# Shear modulus and volume per atom of crystals of space group P6_3mc

The table lists the shear modulus and volume per atom of 13 crystals of space group P6_3mc. All values were calculated with PET-MAD-S 1.6 in UPET 0.3.1.

| crystal | shear modulus (GPa) | volume per atom (Å³) |
|---|---|---|
| GeSiC2 | 165 | 11.1 |
| Ti2VSiC2 | 125 | 11.5 |
| SiSnC2 | 121 | 13.2 |
| Al5AsC3 | 63 | 13.6 |
| SiPbC2 | 89 | 14.2 |
| TaSnC2 | 69 | 15.1 |
| ScVSbP | 69 | 18.5 |
| LiCSN | 5 | 20.5 |
| KNaAu4 | 25 | 21.7 |
| NaCdP | 17 | 25.3 |
| KSnP | 20 | 29.5 |
| SrCaMg4 | 18 | 30.4 |
| HgZnTe2 | 18 | 31.9 |

The volume per atom is largest for HgZnTe2 (31.9 Å³) and smallest for GeSiC2 (11.1 Å³). The shear modulus and the volume per atom tend to move in opposite directions. A higher shear modulus mostly goes with a smaller volume per atom.

One exception is KSnP. It has a higher shear modulus than LiCSN (20 GPa against 5 GPa), but a larger volume per atom (29.5 Å³ against 20.5 Å³). The 7 crystals that contain carbon have a mean volume per atom of 14.2 Å³. The others have a mean of 26.2 Å³.